Films with (010) faces: minimum direct gap and ionisation energy

For each of 16 films with (010) faces, the table gives the minimum direct gap and ionisation energy as calculated with r2SCAN in the unnamed code. Before the calculations, the structures were relaxed using PBEsol.

| crystal | crystal structure | film | minimum direct gap (eV) | ionisation energy (eV) |
|---|---|---|---|---|
| Ba2LaTaO6(010) | C2/m | 6.0 Å | 2.81 | 4.696 |
| AlGaIn2As4(010) | Cm | 4.2 Å | 2.14 | 5.472 |
| Ga2In2BiP3(010) | Cm | 10.2 Å | 1.10 | 4.860 |
| SbPO4(010) | P2_1/m | 7.3 Å | 4.76 | 7.175 |
| GeSn4Te2S3(010) | R3m | 4.2 Å | 1.34 | 4.953 |
| Al3InAs4(010) | Cm | 10.2 Å | 1.98 | 5.554 |
| Sc2GaInN4(010) | P2_1/m | 7.9 Å | 1.00 | 4.103 |
| TiSiN2O(010) | Cc | 11.6 Å | 2.21 | 5.371 |
| Ga3AlN4(010) | Cm | 7.9 Å | 2.39 | 5.994 |
| SiGe(010) | C2/c | 11.8 Å, H-capped | 1.19 | 4.624 |
| Na2Ag3Cl5(010) | C2/m | 3.9 Å | 3.35 | 5.860 |
| NbAlO4(010) | Pnc2 | 9.2 Å | 3.26 | 7.628 |
| SrTaNO2(010) | Pmc2_1 | 23.0 Å | 1.79 | 5.699 |
| HfTiO4(010) | Pc | 14.8 Å | 3.39 | 7.645 |
| SrCaCd4Sb4(010) | C2/m | 7.0 Å | 0.73 | 4.223 |
| Ag2Te(010) | P2_1/c | 4.4 Å | 0.52 | 4.357 |

On the whole, the ionisation energy rises with the minimum direct gap. Compare Ba2LaTaO6(010) with SrTaNO2(010): the minimum direct gap is 2.81 eV against 1.79 eV, so larger for Ba2LaTaO6(010), while the ionisation energy of Ba2LaTaO6(010) is lower, 4.696 eV against 5.699 eV.